## Crystals of space group P-6m2 that contain nitrogen: maximum zone-centre phonon frequency without LO shift and volume per atom

Calculated maximum zone-centre phonon frequency without LO shift and volume per atom for 9 crystals of space group P-6m2 that contain nitrogen. Method: PBEsol. Code: VASP.

```
crystal	max. phonon at Γ, no LO shift (cm⁻¹)	volume per atom (Å³)
W2Mo3N5	495.2	10.0
TaMoN2	583.2	10.2
Ti4AlSiN2	612.4	12.5
AlMo4SiN2	613.6	12.4
NbVN2	646.8	9.6
InAlN2	664.9	12.6
ScAlN2	666.5	11.6
TiW2CN2	723.1	10.0
InBN2	812.2	11.5
```

For volume per atom, InAlN2 is at the top with 12.6 Å³ and NbVN2 at the bottom with 9.6 Å³. Sorting by maximum zone-centre phonon frequency without LO shift says little about volume per atom here. 4 crystals contain aluminium. Their mean volume per atom is 12.3 Å³. The others average 10.3 Å³.